## Computed shear modulus and volume per atom, crystals of space group P3m1 that contain sulfur

The table lists the shear modulus and volume per atom of 7 crystals of space group P3m1 that contain sulfur, calculated with r2SCAN+D3(BJ) in VASP.

| crystal | shear modulus (GPa) | volume per atom (Å³) |
|---|---|---|
| HfPtS4 | 27 | 20.85 |
| Al4TeSe2S | 19 | 25.54 |
| Al4TeSeS2 | 19 | 24.65 |
| ZrHfS4 | 24 | 22.71 |
| TiSeS | 28 | 20.42 |
| HfSeS | 26 | 23.62 |
| ZrSeS | 25 | 24.39 |

No steady trend in shear modulus appears down the group: TiSeS 28 GPa, ZrSeS 25 GPa, HfSeS 26 GPa. For most crystals, the higher the shear modulus, the smaller the volume per atom. HfSeS and ZrHfS4 go against this. HfSeS has the higher shear modulus (26 GPa against 24 GPa), yet its volume per atom, 23.62 Å³, is larger than that of ZrHfS4, 22.71 Å³.